**Crystals of space group R-3m, elastic constants C44**

Listed below are the elastic constants C44 of 12 crystals of space group R-3m, as calculated with vdW-DF-cx in SIESTA 5.4.2. Unlike the other columns, the mean atomic mass is simply worked out from the formula.

| crystal | C44 (GPa) | mean atomic mass (u) |
|---|---|---|
| ScInN2 | 86.74 | 47 |
| Sb2S3 | 29.95 | 68 |
| ScCuSe2 | 0.94 | 67 |
| K5ICl4 | 14.35 | 46 |
| SnSe2 | 7.80 | 92 |
| MgCdSe2 | 41.17 | 74 |
| SnTe2 | 5.39 | 125 |
| SnS2 | 12.31 | 61 |
| Pb2SeS | 48.53 | 131 |
| CuScO2 | 18.01 | 35 |
| NiCl2 | 7.36 | 43 |
| Sn2SeS | 49.45 | 87 |

There is no clear connection between the mean atomic mass and the elastic constant C44 of these crystals. ScInN2 has the highest elastic constant C44 of all entries (86.74 GPa), while ScCuSe2 has the lowest (0.94 GPa). Each step down the group in SnS2 12.31 GPa, SnSe2 7.80 GPa, SnTe2 5.39 GPa gives a smaller value of the elastic constant C44.